# Values of lattice parameter a, density and formation energy across crystals with the rutile structure

For 9 crystals with the rutile structure, the lattice parameter a, density and formation energy were calculated with MACE-MPA-0 using MACE and are given below. Mean atomic masses follow from the composition and are not outputs of the calculations.

| crystal | a (Å) | density (g/cm³) | formation energy (eV/atom) | mean atomic mass (u) |
|---|---|---|---|---|
| Hf2C | 5.4381 | 12.502 | -0.665 | 123 |
| IrS2 | 5.3214 | 8.017 | -0.204 | 85 |
| RhO2 | 4.5814 | 6.835 | -0.936 | 45 |
| PdO2 | 4.6470 | 6.742 | -0.429 | 46 |
| SbO2 | 4.9658 | 6.125 | -1.398 | 51 |
| CeO2 | 5.1835 | 5.954 | -3.509 | 57 |
| GeO2 | 4.4796 | 5.953 | -1.784 | 35 |
| TiSe2 | 6.2640 | 4.876 | -0.969 | 69 |
| CaBr2 | 6.8853 | 3.193 | -2.209 | 67 |

The lattice parameter a spans from 4.4796 Å for GeO2 to 6.8853 Å for CaBr2. Crystals with a higher mean atomic mass tend to have a larger lattice parameter a as well.

The trend does not hold for Hf2C and CaBr2. Although the mean atomic mass of Hf2C is higher (123 u versus 67 u), its lattice parameter a, 5.4381 Å, is smaller than that of CaBr2, 6.8853 Å. The 5 crystals that contain oxygen have a mean lattice parameter a of 4.7715 Å, the others one of 5.9772 Å.